## A table of volume per atom and Debye temperature for crystals of two elements

The table below lists the volume per atom and Debye temperature of 13 crystals of two elements, all calculated with MACE-MPA-0 in MACE 0.3.16.

```
crystal              volume per atom (Å³)  elastic Debye temperature (K)
LuTl3 (Cu3Au type)                 26.423                          130.9
ScIn3 (Cu3Au type)                 23.332                          222.5
ThIr2 (cubic Laves)                19.093                          202.7
ZrRh (CsCl type)                   18.031                          239.3
TiNb (Cmmm)                        17.577                          195.2
TaSi (rock salt)                   16.321                          401.2
WO3 (ReO3 type)                    14.393                          559.1
GaRu (CsCl type)                   14.022                          404.6
Co5Pd3 (P-6m2)                     12.791                          373.4
CoTc (C2/m)                        12.500                          463.0
NiCu6 (C2/m)                       11.851                          354.4
CoCu (C2/m)                        11.452                          411.8
ZrO2 (fluorite)                    11.436                          550.1
```

The Debye temperature tends to run against the volume per atom, being lower for most crystals whose volume per atom is larger. A counterexample is WO3, whose volume per atom (14.393 Å³) is larger than that of NiCu6 (11.851 Å³) but whose Debye temperature (559.1 K) is higher than the value for NiCu6 (354.4 K). The 3 crystals that contain cobalt have a mean volume per atom of 12.248 Å³, compared with 17.248 Å³ for the others.